The table lists 10 crystals of space group Cmmm with their band gaps, calculated with r2SCAN in the unnamed code. The formula alone fixes the mean atomic mass, so this column is not a calculated result.

| crystal | mean atomic mass (u) | band gap (eV) |
|---|---|---|
| Si2SnCO8 | 26.24 | 2.60 |
| Sc3InN4 | 38.21 | 1.16 |
| Sc2TaNbO8 | 40.98 | 2.72 |
| HfTi3N4 | 47.26 | 0.00 |
| BaSr2Zr2SnO9 | 50.51 | 4.35 |
| BaSrPb2O6 | 73.53 | 0.25 |
| Ga2HgAs2 | 97.98 | 0.00 |
| ZrW | 137.53 | 0.00 |
| RuW | 142.45 | 0.00 |
| TaW | 182.39 | 0.00 |

Of the crystals listed, 4 contain oxygen. Their mean band gap is 2.48 eV, compared with 0.19 eV for the others. The band gap and the mean atomic mass tend to move in opposite directions: a larger band gap usually means a lower mean atomic mass. BaSr2Zr2SnO9 and Sc3InN4 go against this tendency: BaSr2Zr2SnO9 has the larger band gap (4.35 eV against 1.16 eV), yet its mean atomic mass, 50.51 u, is higher than that of Sc3InN4, 38.21 u.